Calculated minimum optical phonon frequency, band gap and maximum zone-centre phonon frequency without LO shift of crystals that contain aluminium

The table gives minimum optical phonon frequency, band gap and maximum zone-centre phonon frequency without LO shift for 8 crystals that contain aluminium, calculated with PBEsol+D3(BJ)-ATM in the unnamed plane-wave code.

| crystal | min. optical phonon at Γ (cm⁻¹) | band gap (eV) | max. phonon at Γ, no LO shift (cm⁻¹) |
|---|---|---|---|
| YAlO3 (cubic perovskite) | -62.4 | 2.830 | 811.8 |
| YAlO3 (I4/mcm) | -167.2 | 3.627 | 803.1 |
| YAlO3 (Imma) | 117.3 | 4.360 | 775.8 |
| AlGaIn2O6 (P-6m2) | 88.0 | 1.897 | 730.1 |
| AlGaIn2S6 (P-6m2) | -118.9 | 0.471 | 459.7 |
| Al3AsP2 (P3m1) | 72.7 | 1.179 | 445.2 |
| AlGaIn2Se6 (P-6m2) | -119.7 | 0.000 | 367.6 |
| AlCu (WC type) | 186.4 | 0.000 | 333.4 |

The maximum zone-centre phonon frequency without LO shift and the band gap broadly rise together in this table. Not every pair follows the tendency. YAlO3 (cubic perovskite) has a higher maximum zone-centre phonon frequency without LO shift than YAlO3 (Imma) (811.8 cm⁻¹ and 775.8 cm⁻¹), but its band gap is smaller (2.830 eV and 4.360 eV). The 3 crystals that contain yttrium have a mean band gap of 3.606 eV. The others average 0.709 eV. AlGaIn2O6 1.897 eV, AlGaIn2S6 0.471 eV, AlGaIn2Se6 0.000 eV: with one element going down the group, the band gap decreases each time. Imaginary frequencies are given as negative numbers in the table. One such value is enough to show the structure is unstable in this form. Not all of these crystals need be possible to make. Some of them exist only on paper, and calculations like these cannot tell which.